The density of states near the Fermi level and Fermi velocity shown below were computed for 12 crystals that contain niobium using PBEsol in FLEUR. The structures used here had previously been relaxed with PBE.

| crystal | structure | DOS within 0.2 eV of the Fermi level (states/eV per atom) | mean Fermi velocity (×10⁵ m/s) |
|---|---|---|---|
| LuZrNbAl | Pmm2 | 1.339 | 2.531 |
| ZrHf2Nb | Pmm2 | 1.212 | 3.047 |
| ScNb | WC type | 1.156 | 2.915 |
| MgHf2Nb | Pmm2 | 1.037 | 2.163 |
| YHf2Nb | Pmm2 | 1.031 | 2.665 |
| ScHf2Nb | Pmm2 | 0.955 | 2.861 |
| Nb2SeS | P-6m2 | 0.748 | 4.514 |
| NbP | NiAs type | 0.662 | 3.564 |
| TaNbCN | Cm | 0.523 | 3.362 |
| NbC | P6_3/mmc | 0.467 | 5.759 |
| TiNbCN | R3m | 0.352 | 6.213 |
| TaNbCN | R3m | 0.292 | 7.715 |

At one end of the range stands TaNbCN (R3m), with a Fermi velocity of 7.715 ×10⁵ m/s, and at the other MgHf2Nb, with 2.163 ×10⁵ m/s. Crystals with a higher density of states near the Fermi level tend to have a lower Fermi velocity.

An example of an exception is provided by ZrHf2Nb and YHf2Nb. The density of states near the Fermi level is higher for ZrHf2Nb (1.212 states/eV per atom) than for YHf2Nb (1.031 states/eV per atom), but the Fermi velocity is higher for ZrHf2Nb, at 3.047 ×10⁵ m/s against 2.665 ×10⁵ m/s. A second exception concerns Nb2SeS and TaNbCN (Cm). Although Nb2SeS has the higher density of states near the Fermi level (0.748 states/eV per atom against 0.523 states/eV per atom), its Fermi velocity is higher than that of TaNbCN (Cm) (4.514 ×10⁵ m/s against 3.362 ×10⁵ m/s).